Computed density of states near the Fermi level, formation energy, volume per atom and Fermi velocity for crystals of three elements

Calculations with rev-vdW-DF2 in CP2K give the density of states near the Fermi level, formation energy, volume per atom and Fermi velocity of 10 crystals of three elements, collected in the table.

| crystal | DOS within 0.2 eV of the Fermi level (states/eV per atom) | formation energy (eV/atom) | volume per atom (Å³) | mean Fermi velocity (×10⁵ m/s) |
|---|---|---|---|---|
| Nb2AlCu (Pmmm) | 0.665 | -0.120 | 15.959 | 3.83 |
| NbSiC2 (R3m) | 0.551 | 0.365 | 12.759 | 2.98 |
| TiNbGa2 (Pmmm) | 0.514 | -0.382 | 16.009 | 4.63 |
| ZrNbN2 (P4/mmm) | 0.453 | -1.618 | 11.344 | 8.09 |
| PdTeSe (P3m1) | 0.452 | -0.274 | 22.961 | 5.87 |
| Li2GaIr (F-43m) | 0.295 | -0.376 | 13.364 | 8.13 |
| Li2AgSn (F-43m) | 0.276 | -0.357 | 18.142 | 9.84 |
| AuBiSe2 (P3m1) | 0.273 | 0.027 | 29.923 | 4.18 |
| Si2GeC (P-4m2) | 0.163 | 0.311 | 15.399 | 4.50 |
| ZrTiC2 (P4/mmm) | 0.156 | -0.892 | 11.709 | 4.81 |

In most cases, the Fermi velocity is lower where the formation energy is higher. Li2AgSn departs from this trend: its formation energy of -0.357 eV/atom exceeds the -0.892 eV/atom of ZrTiC2, yet its Fermi velocity of 9.84 ×10⁵ m/s is higher than the 4.81 ×10⁵ m/s of ZrTiC2. The highest Fermi velocity belongs to Li2AgSn (9.84 ×10⁵ m/s), the lowest to NbSiC2 (2.98 ×10⁵ m/s).